In this section we turn to 7 crystals that contain germanium, whose volume per atom, density and band gap were calculated with rev-vdW-DF2+U using VASP and are set out in the table below.

| crystal | volume per atom (Å³) | density (g/cm³) | band gap (eV) |
|---|---|---|---|
| Zn2GePbP4 (I-4) | 22.18 | 5.002 | 0.4 |
| ZnGeP2 (I-42d) | 20.25 | 4.100 | 1.2 |
| ZrGeO3 (cubic perovskite) | 13.94 | 5.047 | 1.4 |
| HfGeO3 (cubic perovskite) | 13.56 | 7.325 | 1.5 |
| GeSnO3 (cubic perovskite) | 13.15 | 6.045 | 1.7 |
| TiGeO3 (cubic perovskite) | 11.87 | 4.713 | 1.9 |
| GeSiO3 (cubic perovskite) | 9.31 | 5.307 | 2.5 |

- Among these crystals the volume per atom is largest for Zn2GePbP4, at 22.18 Å³, and smallest for GeSiO3, at 9.31 Å³.
- Indeed, if the crystals are sorted by volume per atom, they stand in exactly the reverse of their order by band gap, without a single exception.
- The series TiGeO3 11.87 Å³, ZrGeO3 13.94 Å³, HfGeO3 13.56 Å³ differs only in one element, taken from successively lower rows of the same group, yet the volume per atom follows no steady course.